The elastic constant C44 and mean nearest-neighbour distance of 14 crystals of two elements were computed with PET-OMAD-S. UPET 0.3.1 was used for all runs, and the table shows the results.

| crystal | C44 (GPa) | mean nearest-neighbour distance (Å) |
|---|---|---|
| Mg2Ag (P6_3/mmc) | 2 | 2.8495 |
| AgBr (rock salt) | 6 | 2.8380 |
| NaPb (P4/mmm) | 15 | 3.3567 |
| Si9Sn (R3m) | 34 | 2.3691 |
| NbMo (CsCl type) | 42 | 2.7661 |
| YSi2 (P6/mmm) | 47 | 2.5809 |
| TiCu (R-3m) | 47 | 2.6565 |
| SiGe2 (I4_1/amd) | 53 | 2.4015 |
| GaP (zinc blende) | 59 | 2.3548 |
| GaF3 (R-3c) | 62 | 1.8993 |
| TaRh (P4/mmm) | 96 | 2.7659 |
| AlNi (CsCl type) | 113 | 2.4796 |
| Nb3C2 (P4/mbm) | 121 | 2.2914 |
| CO2 (P4_32_12) | 198 | 1.3731 |

The elastic constant C44 and the mean nearest-neighbour distance tend to move in opposite directions. A higher elastic constant C44 usually comes with a smaller mean nearest-neighbour distance. Compare TaRh with Si9Sn. The elastic constant C44 is 96 GPa for TaRh and 34 GPa for Si9Sn. The mean nearest-neighbour distance is 2.7659 Å for TaRh and 2.3691 Å for Si9Sn, so it is larger for the crystal with the higher elastic constant C44. AlNi and GaP form one more exception. The elastic constant C44 is higher for AlNi (113 GPa) than for GaP (59 GPa). The mean nearest-neighbour distance, however, is larger for AlNi. It is 2.4796 Å, compared with 2.3548 Å for GaP.